Here 13 sheets that contain oxygen appear with their electron affinity, ionisation energy and band gap, each computed with r2SCAN+rVV10 using VASP. A relaxation with rev-vdW-DF2 provides the crystal structures used here.

| crystal | form | electron affinity (eV) | ionisation energy (eV) | band gap (eV) |
|---|---|---|---|---|
| NiH2O2 | single layer | 1.1 | 2.877 | 1.813 |
| HfSnO3 | single layer | 1.9 | 5.821 | 3.967 |
| GePbO2 | 2 layers | 2.5 | 4.752 | 2.279 |
| PbO | 5 layers | 2.6 | 4.302 | 1.745 |
| PbC2O4 | 2 layers | 2.7 | 5.957 | 3.225 |
| SnPbO2 | 2 layers | 2.8 | 4.391 | 1.589 |
| Sn2PbO3 | 2 layers | 3.0 | 4.675 | 1.653 |
| Tl2O | single layer | 3.8 | 5.045 | 1.257 |
| SnSO4 | 2 layers | 4.2 | 8.390 | 4.228 |
| CrBrO | 2 layers | 4.8 | 5.975 | 1.197 |
| CrClO | 2 layers | 5.0 | 6.412 | 1.459 |
| MoO3 | 2 layers | 6.9 | 8.835 | 1.971 |
| NiPtO4 | single layer | 7.0 | 7.736 | 0.728 |

NiH2O2 shows the lowest ionisation energy, 2.877 eV, and MoO3 the highest, 8.835 eV. In most pairs of crystals, the one with the higher ionisation energy also has the larger electron affinity. HfSnO3 breaks the pattern relative to SnPbO2. Its ionisation energy is higher (5.821 eV against 4.391 eV), and still its electron affinity is smaller (1.9 eV against 2.8 eV). Crystals that contain lead (5 of them) reach a mean ionisation energy of 4.815 eV, against 6.386 eV for the rest.